For 6 point defects in crystals that contain copper, the change in volume per atom and density of states near the Fermi level were calculated with PBEsol, using the unnamed plane-wave code. The results are collected in the following table.

\begin{tabular}{lrrrr}
\hline
crystal & crystal structure & defect & change in volume (\%) & DOS within 0.4 eV of the Fermi level (states/eV per atom) \\
\hline
La2CuO4 & I4/mmm & Cl-doped, cell of 35 atoms & 2.628 & 0.1 \\
AlCu & C2/m & 6.67\% Sn & 2.137 & 0.2 \\
Al3Cu & C2/m & Sn-doped, cell of 36 atoms & 1.843 & 0.3 \\
Cu2AuPd6Sn3 & Pmmm & 12.5\% Ga & 0.632 & 0.4 \\
Al2Cu3Pt5 & C2/m & Au-doped, cell of 30 atoms & 0.602 & 0.5 \\
Co4Cu3 & P3m1 & 16.7\% Ni & -0.612 & 0.9 \\
\hline
\end{tabular}

The density of states near the Fermi level ranged from 0.1 states/eV per atom for Cl-doped La2CuO4 to 0.9 states/eV per atom for Co4Cu3 with 16.7% Ni. In this table, the density of states near the Fermi level ran exactly against the change in volume per atom: the one order of the crystals was the reverse of the other throughout.